## Crystals that contain magnesium: longitudinal speed of sound and bulk modulus

The table lists the longitudinal speed of sound and bulk modulus of 12 crystals that contain magnesium, calculated with PET-OMat-S in UPET 0.3.1. We take the mean atomic mass from the formula. It is not a calculation result.

| crystal | mean atomic mass (u) | longitudinal speed of sound (km/s) | bulk modulus (GPa) |
|---|---|---|---|
| Mg3Ag2Te4 (P-43m) | 89 | 3.21 | 37.9 |
| Mg2Hg2TeSe3 (R3m) | 102 | 3.22 | 39.5 |
| MgCdTe2 (P3m1) | 98 | 3.35 | 34.8 |
| Mg3Cu3Sb4 (P-43m) | 75 | 3.48 | 50.8 |
| MgZnCd2Se4 (I-4) | 79 | 3.87 | 46.7 |
| Mg3Zn2Cd5Se4S6 (P1) | 64 | 4.29 | 51.2 |
| Mg3CdGe2 (Pn-3m) | 55 | 4.38 | 44.1 |
| Mg2Cd3SeS4 (R3m) | 59 | 4.43 | 51.8 |
| MgMnCu4Si2S8 (Pm) | 40 | 5.67 | 75.7 |
| Ca3Mg3N4 (P2/m) | 25 | 7.09 | 73.8 |
| Mg3ZnSi2Ge2N8 (P1) | 28 | 8.41 | 161.6 |
| MgZn3Si4N8 (P1) | 28 | 8.77 | 180.9 |

In general, where the mean atomic mass is higher, the longitudinal speed of sound is lower. Compare MgZn3Si4N8 and Ca3Mg3N4. The mean atomic mass of MgZn3Si4N8 is higher, 28 u against 25 u, yet its longitudinal speed of sound of 8.77 km/s is higher than the 7.09 km/s of Ca3Mg3N4. At 8.77 km/s, the longitudinal speed of sound of MgZn3Si4N8 is the highest in the set. Mg3Ag2Te4 has the lowest, 3.21 km/s. Averaged over the 3 crystals that contain nitrogen, the longitudinal speed of sound is 8.09 km/s. The other crystals average 3.99 km/s.